Mean nearest-neighbour distance and longitudinal speed of sound of crystals of space group P4/nmm

Here are 12 crystals of space group P4/nmm with their mean nearest-neighbour distance and longitudinal speed of sound. The values come from PBE calculations run in GPAW.

```
crystal,mean nearest-neighbour distance (Å),longitudinal speed of sound (km/s)
WSiAs,2.5802,5.23
ZrSiS,2.6111,7.04
NaLiTe,2.9321,3.52
WO3,1.8296,6.24
LiBeP,2.3507,7.82
ZrSiTe,2.7884,3.80
SrAgSeCl,2.8712,3.38
BaZnAsF,2.6368,3.78
SrAgHSe,2.6535,3.67
MoSiAs,2.5737,6.20
LiScCoH5,1.7234,5.88
NaAgTe,3.0269,2.84
```

The longitudinal speed of sound runs from 2.84 km/s for NaAgTe up to 7.82 km/s for LiBeP. Crystals with a larger mean nearest-neighbour distance mostly have a lower longitudinal speed of sound, though not in every case. This does not hold for ZrSiS and LiScCoH5, though: the mean nearest-neighbour distance of ZrSiS is larger (2.6111 Å compared with 1.7234 Å), yet its longitudinal speed of sound is higher than that of LiScCoH5 (7.04 km/s compared with 5.88 km/s).